The table below lists the maximum gap near the Fermi level and distance to the site's neighbours of 11 point defects in crystals that contain indium, calculated with PBE in VASP.

| crystal | crystal structure | defect | max. gap near the Fermi level (eV) | mean distance to neighbours (Å) |
|---|---|---|---|---|
| InBr | Cmcm | S-doped, cell of 24 atoms | 0.81 | 2.88 |
| InP | zinc blende | Se-doped, cell of 32 atoms | 0.31 | 2.76 |
| GaInP2 | R3m | 14.3% Pb, +1.5% biaxial strain in the (0001) plane | 0.41 | 2.74 |
| Al2GaInP4 | Pm | 12.5% Ge | 0.57 | 2.49 |
| Ga5In2P7 | R3m | 6.67% Zn | 0.75 | 2.40 |
| YSc2In2N5 | R3m | 6.67% C | 0.99 | 2.38 |
| Sc3In2N5 | C2/m | O-doped, cell of 30 atoms | 1.20 | 2.37 |
| Sc3InN4 | I4/mmm | Ti-doped, cell of 32 atoms | 0.58 | 2.17 |
| GaInO2 | – | 25% Cd, sheet | 0.41 | 2.11 |
| Al2Ga3InN6 | P3m1 | 5.56% C | 0.57 | 2.07 |
| Ga5InN6 | Pm | 8.33% C | 0.82 | 2.00 |

Here the distance to the site's neighbours varies without clear regard to the maximum gap near the Fermi level. Averaged over the 5 crystals that contain nitrogen, the distance to the site's neighbours is 2.20 Å. For the remaining crystals the mean is 2.56 Å. S-doped InBr and Ga5InN6 with 8.33% C differ little in maximum gap near the Fermi level (0.81 eV and 0.82 eV) but markedly in distance to the site's neighbours (2.88 Å and 2.00 Å).